The table below lists the lattice parameter a and density of 20 crystals of space group F-43m that contain sulfur, as calculated with PBE in Quantum ESPRESSO 7.5.

```
crystal	a (Å)	density (g/cm³)
CaSO4	8.533	1.456
SiSnS4	10.641	1.516
RbS4I	9.753	2.439
Be4TeS7	9.902	2.655
HgSO4	8.521	3.185
Cr4AlCuS8	9.960	3.731
Ni4GeS8	9.715	4.085
Cr4InCuS8	10.123	4.116
MgZnIn4S8	10.809	4.236
Zn2SeS	11.175	4.603
SnTeS	11.256	5.186
BaPbSO6	8.283	5.524
NiCuRh4S8	9.797	5.582
BaSnSO6	7.692	5.605
CoNiRh4S8	9.702	5.715
NiPdRh4S8	9.846	5.798
GaW4S8	9.798	7.497
TaTeS	10.632	7.530
WSBr	10.056	7.728
ReTeS	10.181	8.707
```

The lattice parameter a ranges from 7.692 Å for BaSnSO6 to 11.256 Å for SnTeS. No clear connection between the lattice parameter a and the density can be seen among these crystals. Although the lattice parameter a is almost equal for Be4TeS7 (9.902 Å) and NiCuRh4S8 (9.797 Å), the density differs markedly, at 2.655 g/cm³ against 5.582 g/cm³. Of the crystals in the table, 4 contain oxygen. Their mean lattice parameter a is 8.257 Å, and that of the others 10.209 Å.